Each row gives the calculated distance to the site's neighbours, change in volume per atom and substitution energy for one of 8 nickel-doped crystals. The calculations used PET-OMat-S, run in UPET 0.3.1.

| crystal | crystal structure | defect | mean distance to neighbours (Å) | change in volume (%) | substitution energy (eV) |
|---|---|---|---|---|---|
| Be2B | antifluorite | Ni-doped, cell of 48 atoms | 1.97 | 0.627 | -0.4 |
| CoB | Pnma | Ni-doped, cell of 32 atoms | 2.14 | 0.132 | 0.2 |
| TiCrN2 | P4/mmm | Ni-doped, cell of 32 atoms | 2.13 | 0.086 | 1.5 |
| LaCoCuSi2 | I-4m2 | Ni-doped, cell of 25 atoms | 2.40 | 0.054 | -0.5 |
| Al5Mo | R-3c | Ni-doped, cell of 48 atoms | 2.74 | -0.551 | 0.0 |
| AlCu | C2/m | Ni-doped, cell of 30 atoms | 2.57 | -0.618 | -1.0 |
| CuSe2 | Pa-3 | Ni-doped, cell of 24 atoms | 2.47 | -1.079 | -0.5 |
| Zn11Ir2 | I-43m | Ni-doped, cell of 26 atoms | 2.63 | -1.564 | 0.3 |

Of all entries, Ni-doped Be2B has the largest change in volume per atom, at 0.627 %. Ni-doped Zn11Ir2 has the smallest, at -1.564 %. Where the change in volume per atom is larger, the distance to the site's neighbours is mostly smaller. Ni-doped Al5Mo and Ni-doped CuSe2 depart from this. Ni-doped Al5Mo has the larger change in volume per atom (-0.551 % against -1.079 %), yet its distance to the site's neighbours is larger (2.74 Å against 2.47 Å).

Defect energies are given for neutral defects, with atoms exchanged with the pure elements.